**Volume per atom and formation energy of crystals that contain nickel**

Here we compare volume per atom and formation energy for 14 crystals that contain nickel. The values come from calculations with SOGGA, run in VASP 6.6.1. The mean atomic mass is not a calculated result. It follows from the formula.

```
crystal            volume per atom (Å³)  mean atomic mass (u)  formation energy (eV/atom)
Ni2Ge (P-62m)                     11.43                 63.34                       −0.41
Al4CoNi2Cu (Pmmm)                 11.83                 43.47                       −0.54
Ni5PdGe3 (Amm2)                   12.00                 68.64                       −0.40
Al4CoNi2Ir (Pmmm)                 12.03                 59.56                       −0.71
V3Ni (Pm-3n)                      12.19                 52.88                       −0.17
NbV5Ni2 (P-4m2)                   12.82                 58.13                       −0.12
NiPdGe (P-62m)                    13.08                 79.25                       −0.42
NiCu2Sn (Amm2)                    13.14                 76.12                       −0.13
TiNiGe (P-62m)                    13.40                 59.73                       −0.75
Ni2Pd4Ge3 (Amm2)                  13.58                 84.55                       −0.47
NiSe (NiAs type)                  14.53                 68.83                       −0.31
Nb2VNi (Ama2)                     14.63                 73.86                       −0.07
Nb5VNi2 (P-4m2)                   15.22                 79.11                       −0.06
Nb3Ni (Pm-3n)                     15.79                 84.35                       −0.07
```

Nb3Ni has the largest volume per atom in the table, at 15.79 Å³. Ni2Ge has the smallest volume per atom, at 11.43 Å³. In most cases, the mean atomic mass is higher when the volume per atom is larger. This is a tendency, not a law. One exception is V3Ni compared with Ni2Ge. The volume per atom of V3Ni is larger (12.19 Å³ against 11.43 Å³). Its mean atomic mass, 52.88 u, is still lower than the 63.34 u of Ni2Ge. Split the table in two. The 4 crystals that contain niobium average 14.62 Å³ in volume per atom, the others 12.72 Å³.